Calculated values only: maximum atomic spin moments of 19 crystals of three elements, obtained with the unnamed plane-wave code at the HSEsol level. Geometries come from an earlier relaxation with PBEsol. The column for mean atomic mass is taken from the formula of each crystal.

| crystal | mean atomic mass (u) | max. spin moment of an atom (μB) |
|---|---|---|
| Cr2CdTe4 (spinel) | 103.8 | 3.2 |
| RuPbO3 (Imma) | 71.3 | 1.1 |
| HoYN2 (P4/mmm) | 70.5 | 4.0 |
| GdYN2 (P-6m2) | 68.5 | 6.9 |
| HoY3N4 (Pm-3m) | 61.0 | 4.0 |
| BaRuO3 (cubic perovskite) | 57.3 | 1.1 |
| CrMo3N4 (P-3m1) | 49.5 | 2.2 |
| TiMo3C4 (P-6m2) | 48.0 | 0.5 |
| LaTiO3 (P3m1) | 47.0 | 0.7 |
| MnMoN2 (P-6m2) | 44.7 | 3.6 |
| ZnNi2O4 (I4_1/a) | 35.3 | 0.9 |
| NbCrO4 (Pmn2_1) | 34.8 | 2.3 |
| Mn2ZnO4 (I4_1/a) | 34.2 | 3.3 |
| MnCr2O4 (spinel) | 31.8 | 4.0 |
| K2CuF4 (I4/mmm) | 31.1 | 0.8 |
| TiCr3O6 (R3) | 30.0 | 2.4 |
| TiCuF6 (P-1) | 28.2 | 0.8 |
| NaCrF4 (Cmmm) | 25.2 | 2.4 |
| VBO3 (R-3c) | 21.9 | 1.6 |

Between TiMo3C4 (0.5 μB) and GdYN2 (6.9 μB) lies the whole spread of maximum atomic spin moment in this table. Here the mean atomic mass gives no useful hint about the maximum atomic spin moment. The 3 crystals that contain yttrium have a mean maximum atomic spin moment of 5.0 μB. The others average 1.9 μB. Compare RuPbO3 and HoYN2. Their mean atomic masses almost match (71.3 u, 70.5 u), while their maximum atomic spin moments differ clearly (1.1 μB, 4.0 μB).